This table brings together 16 crystals of space group C2/m and their volume per atom and density. The numbers come from PBE calculations run in VASP 6.6.1.

| crystal | volume per atom (Å³) | density (g/cm³) |
|---|---|---|
| Cu6Pt | 12.617 | 10.837 |
| CuAu2Sn3 | 22.313 | 10.091 |
| ZrMo5N6 | 10.505 | 8.629 |
| Co4NiSi10 | 12.877 | 4.946 |
| AlIn3N4 | 11.930 | 7.437 |
| Ag | 17.826 | 10.048 |
| Sb2AsPF | 24.305 | 5.034 |
| NaLiNi2O4 | 9.508 | 4.613 |
| Pt2RhTe6 | 25.507 | 9.104 |
| GeBiSbTe4 | 31.366 | 6.911 |
| V2Cd2O7 | 14.729 | 4.496 |
| Co2NiS4 | 14.148 | 5.111 |
| CoNiRu2Si8 | 14.008 | 5.378 |
| Fe3Ni2AgPt6 | 14.313 | 15.114 |
| BaCaAl8 | 22.581 | 2.892 |
| LuAlSe3 | 24.545 | 5.938 |

In this table, the density and the volume per atom show no clear relation to each other. The density of a crystal is its mean atomic mass divided by its volume per atom. With the mass in u and the volume in Å³, multiplying by 1.6605 gives the density in g/cm³. Compare Co4NiSi10 with Sb2AsPF: the density is almost equal, 4.946 g/cm³ against 5.034 g/cm³, while the volume per atom is 12.877 Å³ against 24.305 Å³. Calculations of this kind do not tell us whether all of these crystals can actually be made. Some of them exist only on paper.